Point defects in crystals that contain selenium compared by density of states near the Fermi level and distance to the site's neighbours

For 12 point defects in crystals that contain selenium, we calculated the density of states near the Fermi level and distance to the site's neighbours with PBEsol, using VASP, and collect the results here.

```json
[
  {"crystal": "KNi2Se2", "crystal structure": "I4/mmm", "defect": "Na-doped, cell of 25 atoms", "DOS within 0.4 eV of the Fermi level (states/eV per atom)": 1.03, "mean distance to neighbours (Å)": 3.5725},
  {"crystal": "SnSb2Te2Se2", "crystal structure": "R-3m", "defect": "Bi-doped, cell of 28 atoms", "DOS within 0.4 eV of the Fermi level (states/eV per atom)": 0.44, "mean distance to neighbours (Å)": 2.9551},
  {"crystal": "Ti3Se4", "crystal structure": "P6_3/m", "defect": "I-doped, cell of 28 atoms", "DOS within 0.4 eV of the Fermi level (states/eV per atom)": 0.59, "mean distance to neighbours (Å)": 2.7845},
  {"crystal": "GaIn2Te2Se", "crystal structure": "P3m1", "defect": "Al-doped, cell of 24 atoms", "DOS within 0.4 eV of the Fermi level (states/eV per atom)": 0.39, "mean distance to neighbours (Å)": 2.7407},
  {"crystal": "InAgSe2", "crystal structure": "P3m1", "defect": "Cl-doped, cell of 36 atoms", "DOS within 0.4 eV of the Fermi level (states/eV per atom)": 0.19, "mean distance to neighbours (Å)": 2.7064},
  {"crystal": "PdTeSe", "crystal structure": "P3m1", "defect": "I-doped, cell of 27 atoms", "DOS within 0.4 eV of the Fermi level (states/eV per atom)": 0.45, "mean distance to neighbours (Å)": 2.6867},
  {"crystal": "Pd4Se3S5", "crystal structure": "R3", "defect": "10% I", "DOS within 0.4 eV of the Fermi level (states/eV per atom)": 0.56, "mean distance to neighbours (Å)": 2.6593},
  {"crystal": "Mg2CdSnSe4", "crystal structure": "P4/mmm", "defect": "Al-doped, cell of 32 atoms", "DOS within 0.4 eV of the Fermi level (states/eV per atom)": 0.11, "mean distance to neighbours (Å)": 2.6496},
  {"crystal": "Ta2PdSe6", "crystal structure": "–", "defect": "16.7% Cl, sheet", "DOS within 0.4 eV of the Fermi level (states/eV per atom)": 0.28, "mean distance to neighbours (Å)": 2.6485},
  {"crystal": "FeSe", "crystal structure": "NiAs type", "defect": "12.5% As", "DOS within 0.4 eV of the Fermi level (states/eV per atom)": 1.04, "mean distance to neighbours (Å)": 2.4405},
  {"crystal": "NiSe2", "crystal structure": "Pa-3", "defect": "S-doped, cell of 24 atoms", "DOS within 0.4 eV of the Fermi level (states/eV per atom)": 0.60, "mean distance to neighbours (Å)": 2.3563},
  {"crystal": "TlCu2Se2", "crystal structure": "I4/mmm", "defect": "10% S", "DOS within 0.4 eV of the Fermi level (states/eV per atom)": 0.46, "mean distance to neighbours (Å)": 2.3077}
]
```

In this table, distance to the site's neighbours and density of states near the Fermi level show no clear relation. With almost equal distances to the site's neighbours, 2.6593 Å for Pd4Se3S5 with 10% I and 2.6496 Å for Al-doped Mg2CdSnSe4, the two still differ clearly in density of states near the Fermi level: 0.56 states/eV per atom against 0.11 states/eV per atom. The highest density of states near the Fermi level in the table belongs to FeSe with 12.5% As (1.04 states/eV per atom), the lowest to Al-doped Mg2CdSnSe4 (0.11 states/eV per atom).